## The formation energy, bulk modulus, estimated Vickers hardness and mean nearest-neighbour distance of crystals of space group Cm

The table below lists the formation energy, bulk modulus, estimated Vickers hardness and mean nearest-neighbour distance of 17 crystals of space group Cm, all calculated with SevenNet-l3i5 in SevenNet 0.13.0.

```
crystal         formation energy (eV/atom)  bulk modulus (GPa)  estimated Vickers hardness (GPa)  mean nearest-neighbour distance (Å)
Al3GaIn2Sb3As3                       -0.23                50.6                               3.1                               2.5856
AlGa2InSbAs3                         -0.29                52.7                               3.7                               2.5347
Al3SbAs2                             -0.36                59.9                               4.0                               2.5356
AlGa4SbAs3P                          -0.34                60.5                               4.6                               2.4677
Al2In3As3P2                          -0.36                58.6                               4.7                               2.4781
Al3Ga3As5P                           -0.44                65.0                               4.8                               2.4477
AlGa6As5P2                           -0.39                64.7                               5.0                               2.4283
Al2GaIn5As2P6                        -0.32                58.8                               5.1                               2.4891
Ga4In4As3P5                          -0.30                59.0                               5.3                               2.4674
InB4Sb5                               0.40                64.3                               5.5                               2.3305
Ga4In2AsP5                           -0.33                61.7                               5.5                               2.4204
AlIn5P6                              -0.30                62.7                               5.8                               2.4980
Si7Ge3                                0.00                83.9                               6.5                               2.3849
Si5Ge2SnC4                            0.28               106.4                               8.2                               2.0236
Al5GaPN5                             -1.00               159.7                              11.5                               1.9452
AlGa4InN6                            -0.55               165.8                              13.0                               1.9535
B6PN5                                -0.84               308.1                              29.7                               1.5892
```

There is a clear tendency here for a higher estimated Vickers hardness to come with a smaller mean nearest-neighbour distance. Compare AlIn5P6 with Al3Ga3As5P. AlIn5P6 has a higher estimated Vickers hardness, 5.8 GPa against 4.8 GPa, and still its mean nearest-neighbour distance, at 2.4980 Å, is larger than that of Al3Ga3As5P, at 2.4477 Å.

Of all the crystals here, B6PN5 has the highest estimated Vickers hardness (29.7 GPa) and Al3GaIn2Sb3As3 the lowest (3.1 GPa). The 3 crystals that contain nitrogen have a mean estimated Vickers hardness of 18.1 GPa, compared with 5.1 GPa for the rest.